Crystals that contain potassium: calculated Young's modulus, maximum zone-centre phonon frequency without LO shift and longitudinal speed of sound

We compute the Young's modulus, maximum zone-centre phonon frequency without LO shift and longitudinal speed of sound of 7 crystals that contain potassium with MACE-MPA-0+D3(BJ), using MACE 0.3.16, and collect the results in the table below. We derive the mean atomic mass from each formula, independently of the calculations.

```
crystal	mean atomic mass (u)	Young's modulus (GPa)	max. phonon at Γ, no LO shift (cm⁻¹)	longitudinal speed of sound (km/s)
KLaSn2O6 (P4/mmm)	51	218	737	6.598
KLaZr2O6 (Pmm2)	46	178	770	6.685
KScSn2O6 (Amm2)	42	165	762	6.433
K3Ca2SbO6 (Fddd)	35	121	581	6.103
KSbS2 (R-3m)	56	55	234	4.454
KLaC2O6 (Cm)	30	47	1603	3.974
K2LaScTe4 (C2/m)	97	43	191	3.329
```

A higher mean atomic mass mostly goes with a lower maximum zone-centre phonon frequency without LO shift in this set. KLaZr2O6 and K3Ca2SbO6 illustrate a departure: the mean atomic mass is 46 u for KLaZr2O6 and 35 u for K3Ca2SbO6, but the maximum zone-centre phonon frequency without LO shift of KLaZr2O6 (770 cm⁻¹) is higher than that of K3Ca2SbO6 (581 cm⁻¹). The maximum zone-centre phonon frequency without LO shift ranges from 191 cm⁻¹ for K2LaScTe4 to 1603 cm⁻¹ for KLaC2O6.